The table below lists the gap between filled and empty levels and defect formation energy of 7 point defects in crystals that contain magnesium, all calculated with PBE in GPAW.

```
crystal    crystal structure                                               defect  gap between filled and empty levels (eV)  defect formation energy (eV)
Mg5Zn2O7                C2/m    Zn-on-Mg antisite (site 3 of 3), cell of 28 atoms                                      2.60                           2.8
MgZnO2                  P3m1  O vacancy (next to 3 Mg and 1 Zn), cell of 35 atoms                                      1.65                           5.2
MgCd4Te4S                 Cm           Te vacancy (site 2 of 4), cell of 29 atoms                                      1.29                           2.6
MgHgS2                 P-4m2                    Mg interstitial, cell of 33 atoms                                      0.29                           0.5
Mg3Sb2                 P-3m1                    Cu interstitial, cell of 31 atoms                                      0.00                           0.8
Mg3ZnS4                Pm-3m           S vacancy (next to 6 Mg), cell of 31 atoms                                      0.00                           3.6
MgZn5O6                   Cm           Zn vacancy (site 4 of 5), cell of 23 atoms                                      0.00                           5.3
```

Knowing the defect formation energy of a crystal in this set tells you little about its gap between filled and empty levels. All defects are neutral, and their energies refer to atoms exchanged with the pure elements.